A table of minimum direct gap, electron affinity and ionisation energy for films that contain oxygen

I calculated the minimum direct gap, electron affinity and ionisation energy of 7 films that contain oxygen with PBE+D3(BJ), using VASP 6.6.1, and the values are collected below. Before these calculations, the structures were relaxed with PBEsol.

\begin{tabular}{lrrrrr}
\hline
crystal & crystal structure & film & minimum direct gap (eV) & electron affinity (eV) & ionisation energy (eV) \\
\hline
BeO(101) & P4\_2/mnm & 11.6 Å & 5.579 & 1.614 & 7.19 \\
Al2O3(0001) & R-3c & 8.7 Å & 4.841 & 1.833 & 6.66 \\
Li2AlGaO4(010) & C2/m & 7.1 Å & 2.689 & 3.097 & 5.78 \\
CO2(0001) & P3\_121 & 6.1 Å & 5.325 & 4.096 & 9.20 \\
ZnO(001) & rock salt & 6.4 Å & 2.276 & 4.272 & 5.03 \\
Ag2O(111) & Pn-3m & 8.2 Å & 0.603 & 4.463 & 5.04 \\
GeSnO4(001) & P2\_1/c & 7.4 Å & 0.971 & 6.417 & 7.35 \\
\hline
\end{tabular}

BeO(101) has the largest minimum direct gap in the table (5.579 eV), and Ag2O(111) has the smallest minimum direct gap (0.603 eV). The minimum direct gap and the electron affinity tend to run against each other: a larger minimum direct gap mostly comes with a smaller electron affinity. One exception is CO2(0001): its minimum direct gap is larger than that of Al2O3(0001) (5.325 eV against 4.841 eV), yet its electron affinity is larger (4.096 eV against 1.833 eV).